The minimum optical phonon frequency, Young's modulus and Debye temperature of crystals of space group P4/mmm that contain chlorine

The table covers 10 crystals of space group P4/mmm that contain chlorine. Its columns give the minimum optical phonon frequency, Young's modulus and Debye temperature. Every value comes from a calculation with PET-OMAD-S in UPET 0.3.1.

| crystal | min. optical phonon at Γ (cm⁻¹) | Young's modulus (GPa) | elastic Debye temperature (K) |
|---|---|---|---|
| Cs2InTlCl6 | 23 | 23.4 | 153 |
| K2PtCl4 | 82 | 21.5 | 171 |
| Cs2GaTlCl6 | -121 | 28.5 | 173 |
| K2NiCl4 | 73 | 19.0 | 194 |
| Cs2AuPCl6 | -146 | 36.4 | 199 |
| NaAgCl2 | 52 | 36.7 | 224 |
| Na2BrCl | 64 | 34.0 | 253 |
| Ca6BiPCl6 | 47 | 59.7 | 311 |
| Ca6SbPCl6 | 53 | 62.1 | 339 |
| Ca6AsPCl6 | 61 | 70.2 | 372 |

Ca6AsPCl6 has the highest Young's modulus in the table, at 70.2 GPa. K2NiCl4 has the lowest, at 19.0 GPa. Crystals with a higher Young's modulus mostly have a higher Debye temperature as well. Check Cs2InTlCl6 and K2NiCl4 for yourself. Cs2InTlCl6 has the higher Young's modulus (23.4 GPa, against 19.0 GPa for K2NiCl4), yet its Debye temperature (153 K) is lower than that of K2NiCl4 (194 K). The Young's modulus falls steadily down the group: Ca6AsPCl6 70.2 GPa, Ca6SbPCl6 62.1 GPa, Ca6BiPCl6 59.7 GPa. 3 crystals in the table contain calcium. Their mean Young's modulus is 64.0 GPa. The others average 28.5 GPa. Read negative phonon frequencies in the table as imaginary. Where they occur, the structure is not stable in this form.